## Calculated volumes per atom for crystals that contain platinum

What you see in the table are the volumes per atom of 12 crystals that contain platinum, calculated with LDA using Quantum ESPRESSO 7.5. The mean atomic mass is not a calculated result. It follows directly from the formula.

```
crystal        structure  volume per atom (Å³)  mean atomic mass (u)
HfTiPt2O6             R3                  11.3                  71.3
PtS2           CdI2 type                  16.5                  86.4
Pt3Rh             P4/mmm                  14.4                 172.0
Al2Pt       antifluorite                  16.7                  83.0
Sr2TiPtO6           I4/m                  11.6                  51.4
Pd2Pt4Ge3           Amm2                  14.7                 134.6
Fe2Co2Pt            I4mm                  11.4                  84.9
NiPt2IrSi4            Pm                  13.7                  94.2
HfPtSn      half-Heusler                  20.5                 164.1
PtTe            P4_2/mmc                  25.9                 161.3
PtSn           NiAs type                  19.6                 156.9
Ca2TiPtO6           I4/m                  11.0                  41.9
```

In general, a higher mean atomic mass comes with a larger volume per atom in this table, with some exceptions. Pt3Rh and Al2Pt go against the trend. Pt3Rh has the higher mean atomic mass of the two (172.0 u versus 83.0 u), but its volume per atom of 14.4 Å³ is smaller than the 16.7 Å³ we get for Al2Pt.